The table lists the calculated maximum gap near the Fermi level and maximum shift of a host atom of 18 oxygen vacancies. All values were obtained with PBE in the unnamed code.

```
crystal	crystal structure	defect	max. gap near the Fermi level (eV)	max. shift of a host atom (Å)
MgZnGe4O10	Amm2	O vacancy (site 6 of 6), cell of 47 atoms	1.554	0.8
Si3GeSn4O16	Imm2	O vacancy (site 5 of 8), cell of 23 atoms	2.350	0.6
FeAgMo2O8	P2	O vacancy (site 1 of 4), cell of 23 atoms	0.618	0.6
HfGeO4	Cmmm	O vacancy (next to 1 Ge and 2 Hf), cell of 23 atoms	1.781	0.5
Sc2P3H3O9	P6_3/m	O vacancy (2-fold site), cell of 33 atoms	3.046	0.5
Sr3As2O8	R-3m	O vacancy (3-fold site), cell of 51 atoms	3.137	0.4
CaGe2O5	P-1	O vacancy (site 5 of 5), cell of 31 atoms	2.161	0.3
Cs2O	R-3m	O vacancy, cell of 35 atoms	0.379	0.3
LaCuO2	R-3m	O vacancy, −1.5% biaxial strain in the (0001) plane, cell of 27 atoms	1.548	0.3
Ba2ScSbO6	P4/mmm	O vacancy (next to 2 Sb), cell of 39 atoms	1.019	0.2
Mg3Zn5O8	Cm	O vacancy (site 4 of 6), cell of 31 atoms	1.781	0.2
Al2O3	Pbcn	O vacancy (site 2 of 2), cell of 39 atoms	3.329	0.2
ZrTiPb2O6	I4mm	O vacancy (next to 1 Ti), cell of 29 atoms	1.173	0.2
WO3	P6/mmm	O vacancy (site 2 of 2), cell of 23 atoms	0.874	0.1
ZrO2	Pca2_1	O vacancy (4-fold site), cell of 23 atoms	2.263	0.1
LaGd3O6	Pm	O vacancy (site 4 of 6), cell of 29 atoms	2.315	0.1
HfO2	Pca2_1	O vacancy (4-fold site), cell of 23 atoms	2.258	0.1
Ba3Zr2O7	I4/mmm	O vacancy (site 2 of 3), cell of 23 atoms	2.523	0.1
```

No clear relation between the maximum gap near the Fermi level and the maximum shift of a host atom is apparent in this table.